**Table of transverse speed of sound, density, mean nearest-neighbour distance and Poisson's ratio for crystals that contain cadmium**

The table below holds the transverse speed of sound, density, mean nearest-neighbour distance and Poisson's ratio of 10 crystals that contain cadmium. All values were calculated with PET-OMAD-S in UPET 0.3.1.

```
crystal     structure  transverse speed of sound (km/s)  density (g/cm³)  mean nearest-neighbour distance (Å)  Poisson's ratio
Sr2InTlCd4       R-3m                             1.092              7.6                                 3.20             0.38
Zn2CdO3          P3m1                             2.178              6.2                                 1.99             0.39
ZnCd4Te5          R3m                             1.618              5.8                                 2.76             0.34
Cd4Te3Se         Amm2                             1.530              5.8                                 2.73             0.36
BeCd3TeSe3       P3m1                             1.792              5.5                                 2.50             0.35
SrCd2P2         P-3m1                             2.563              5.4                                 2.71             0.26
Al2CdSe4          I-4                             2.098              4.5                                 2.44             0.27
Mg3CdTe4           Cm                             1.647              4.3                                 2.79             0.36
Ca3CdF8         Pm-3m                             3.069              4.0                                 2.34             0.32
MgZnCdS3       C222_1                             2.346              3.7                                 2.40             0.35
```

No crystal in the table exceeds the transverse speed of sound of Ca3CdF8 (3.069 km/s), and none falls below that of Sr2InTlCd4 (1.092 km/s). Crystals with a higher transverse speed of sound tend to have a smaller mean nearest-neighbour distance. The tendency does not hold for SrCd2P2 and Zn2CdO3: the transverse speed of sound of SrCd2P2 is higher (2.563 km/s against 2.178 km/s), but its mean nearest-neighbour distance, 2.71 Å, is larger than that of Zn2CdO3, 1.99 Å. For the 4 crystals that contain tellurium, the transverse speed of sound averages 1.647 km/s. The remaining crystals average 2.224 km/s.